## Table of net spin moments per atom for crystals that contain iron

For 9 crystals that contain iron, the table lists net spin moments per atom as calculated at the revTPSS level in VASP. Structural relaxation was done separately, with PBEsol, before these runs. The mean atomic mass is not a calculated result but follows directly from the formula.

| crystal | structure | mean atomic mass (u) | net moment per atom (μB) |
|---|---|---|---|
| LiMn3Fe2O8 | R3m | 29.4 | 0.86 |
| BaHfFe2O6 | P4/mmm | 52.4 | 0.24 |
| MnFeNi2 | Cmmm | 57.0 | 0.00 |
| FeNi | P4/nmm | 57.3 | 1.54 |
| Cr3Fe3Sn2 | P-6m2 | 70.1 | 0.89 |
| FeNiPd2 | P2/m | 81.8 | 1.11 |
| Fe2Ni3Pt3 | P4mm | 109.1 | 1.17 |
| Fe2CoPt2 | I4mm | 112.2 | 1.60 |
| MnFePt6 | P4/mmm | 160.2 | 1.12 |

Where the mean atomic mass is higher, the net spin moment per atom tends to be larger too. The tendency does not hold for MnFeNi2 and LiMn3Fe2O8. Although MnFeNi2 has the higher mean atomic mass, 57.0 u compared with 29.4 u, its net spin moment per atom of 0.00 μB is smaller than the 0.86 μB of LiMn3Fe2O8.

The net spin moment per atom ranges from 0.00 μB for MnFeNi2 to 1.60 μB for Fe2CoPt2. Taking only the 3 crystals that contain platinum, the mean net spin moment per atom is 1.30 μB, compared with 0.77 μB for all other entries. MnFeNi2 and FeNi have nearly the same mean atomic mass (57.0 u and 57.3 u) but clearly different net spin moment per atom (0.00 μB and 1.54 μB).